# Calculated work function, net spin moment per atom and surface energy of films with (110) faces

The table lists the work function, net spin moment per atom and surface energy of 12 films with (110) faces, calculated with PBE in GPAW.

\begin{tabular}{lrrrrr}
\hline
crystal & crystal structure & film & work function (eV) & net moment per atom (μB) & surface energy (J/m²) \\
\hline
Fe4Ni3(110) & C2/m & 3.9 Å & 4.66 & 1.91 & 2.11 \\
ZnFeNiSn(110) & P4mm & 6.4 Å & 4.43 & 0.65 & 0.73 \\
NiCu(110) & CsCl type & 8.0 Å & 4.87 & 0.15 & 1.65 \\
MnGa(110) & P4/mmm & 11.5 Å & 4.55 & 1.38 & 1.41 \\
MnZn2Cu(110) & P4/mmm & 3.8 Å & 4.18 & 0.95 & 1.33 \\
TiAlCo2(110) & P4/mmm & 4.2 Å & 4.48 & 0.00 & 1.89 \\
Fe3Si(110) & Fm-3m & 4.0 Å & 4.67 & 1.69 & 2.16 \\
FeRu(110) & CsCl type & 8.4 Å & 4.80 & 1.47 & 2.31 \\
MnAlNiPd(110) & P4mm & 6.3 Å & 4.56 & 1.04 & 1.40 \\
FeNiPt2(110) & P4/mmm & 5.8 Å & 5.09 & 1.19 & 2.08 \\
Fe(110) & bcc & 4.0 Å & 4.80 & 2.64 & 2.44 \\
MnCoPd2(110) & Pmmm & 6.7 Å & 4.66 & 1.65 & 1.47 \\
\hline
\end{tabular}

The highest surface energy in the table belongs to Fe(110), 2.44 J/m², the lowest to ZnFeNiSn(110), 0.73 J/m². Crystals with a higher surface energy mostly have a larger work function as well. Exceptions exist. For Fe4Ni3(110), the surface energy is 2.11 J/m² and the work function 4.66 eV, for NiCu(110) they are 1.65 J/m² and 4.87 eV, so the surface energy of Fe4Ni3(110) is higher while its work function is smaller. For the 4 crystals that contain manganese, the mean surface energy is 1.40 J/m². For the rest it is 1.92 J/m².